# Survey of elastic constant C33 and volume per atom in crystals of three elements

The table lists the elastic constant C33 and volume per atom of 6 crystals of three elements, calculated with vdW-DF3-opt2 in Quantum ESPRESSO.

| crystal | structure | C33 (GPa) | volume per atom (Å³) |
|---|---|---|---|
| ScAlO3 | R3c | 248.9 | 9.88 |
| InNi2Cu | P4/mmm | 204.5 | 12.96 |
| GaInS3 | P6_3/mmc | 136.0 | 21.36 |
| GaInSe3 | P6_3/mmc | 105.5 | 24.98 |
| GaAgSe2 | P-4m2 | 80.5 | 25.00 |
| GaAgTe2 | P-4m2 | 61.4 | 30.93 |

Of all entries, ScAlO3 has the highest elastic constant C33, at 248.9 GPa. GaAgTe2 has the lowest, at 61.4 GPa. The order of the crystals by volume per atom is the reverse of their order by elastic constant C33, without exception.